The mean nearest-neighbour distance and formation energy shown here for 8 crystals of space group R32 were not measured but calculated, with SevenNet-l3i5 as implemented in SevenNet.

| crystal | mean nearest-neighbour distance (Å) | formation energy (eV/atom) |
|---|---|---|
| Ni3S2 | 2.246 | -0.39 |
| Ca2SiCO6 | 1.621 | -2.48 |
| SrTiAl2O6 | 1.913 | -2.79 |
| CdTiO3 | 2.032 | -2.19 |
| SrZrTi2O6 | 2.045 | -2.92 |
| CaSc2HfO6 | 2.039 | -3.25 |
| Zr3Te2S | 2.825 | -1.02 |
| BaHfTi2O6 | 2.034 | -2.87 |

The values in the table gave no indication that the mean nearest-neighbour distance depended on the formation energy in a systematic way. The formation energy was highest for Ni3S2, at -0.39 eV/atom, and lowest for CaSc2HfO6, at -3.25 eV/atom. Among the crystals in the table, 4 contain titanium. Their mean formation energy was -2.69 eV/atom, while that of the others was -1.78 eV/atom.